For 16 crystals of space group Fm-3m, we calculated the minimum direct gaps with mBJ in VASP 6.6.1, and the results are listed in the table. The structures used here had already been relaxed with another method, r2SCAN. The mean atomic mass in the table is not a calculated result. It follows directly from the chemical formula.

<table>
<tr><th>crystal</th><th>mean atomic mass (u)</th><th>minimum direct gap (eV)</th></tr>
<tr><td>K2SnF6</td><td>34.54</td><td>8.495</td></tr>
<tr><td>BaZr2PbO6</td><td>62.30</td><td>4.311</td></tr>
<tr><td>Ba2ZrSnO6</td><td>58.06</td><td>5.017</td></tr>
<tr><td>Ba3WO6</td><td>69.18</td><td>3.800</td></tr>
<tr><td>Tl2SnI6</td><td>143.21</td><td>0.443</td></tr>
<tr><td>Sr2NbInO6</td><td>47.90</td><td>4.520</td></tr>
<tr><td>Ba2LiReO6</td><td>56.38</td><td>2.859</td></tr>
<tr><td>Ca2LiReO6</td><td>36.93</td><td>2.739</td></tr>
<tr><td>Ba2InSbO6</td><td>60.72</td><td>2.617</td></tr>
<tr><td>Sr2VInO6</td><td>43.70</td><td>2.659</td></tr>
<tr><td>Ba2ZrTiO6</td><td>50.97</td><td>3.259</td></tr>
<tr><td>Ba2HfTiO6</td><td>59.70</td><td>3.428</td></tr>
<tr><td>K2NiF6</td><td>27.88</td><td>4.124</td></tr>
<tr><td>Ba2NbInO6</td><td>57.84</td><td>4.389</td></tr>
<tr><td>Sr2HfSnO6</td><td>56.84</td><td>5.672</td></tr>
<tr><td>Li2TaNbO6</td><td>38.37</td><td>3.031</td></tr>
</table>

Knowing the mean atomic mass of a crystal here tells you little about its minimum direct gap. If we sort the table by minimum direct gap, K2SnF6 comes out on top with 8.495 eV and Tl2SnI6 at the bottom with 0.443 eV.